For each of 11 crystals of three elements, the table gives the density and density of states near the Fermi level, computed with r2SCAN using the VASP code.

| crystal | structure | density (g/cm³) | DOS within 0.2 eV of the Fermi level (states/eV per atom) |
|---|---|---|---|
| TiVC | P3m1 | 5.2 | 1.028 |
| RuMoSi | half-Heusler | 7.7 | 0.152 |
| NbCoSi | P-62m | 7.5 | 0.753 |
| TiSiGe | F222 | 5.5 | 0.343 |
| TaWSi2 | R-3m | 10.8 | 0.691 |
| GaCuSe2 | P4/mmm | 6.6 | 0.400 |
| ZrTiSe4 | R-3m | 6.0 | 0.453 |
| SrGeSe3 | cubic perovskite | 5.1 | 0.512 |
| Zn6Sb3As | R-3m | 5.9 | 0.267 |
| Al6Cu2Rh | P2/m | 4.5 | 0.300 |
| Hg2TeS | Fmmm | 8.8 | 0.457 |

In this table, the density does not rise or fall in any consistent way with the density of states near the Fermi level. The density of states near the Fermi level of ZrTiSe4 (0.453 states/eV per atom) is close to that of Hg2TeS (0.457 states/eV per atom), but the density is not: 6.0 g/cm³ for ZrTiSe4, 8.8 g/cm³ for Hg2TeS.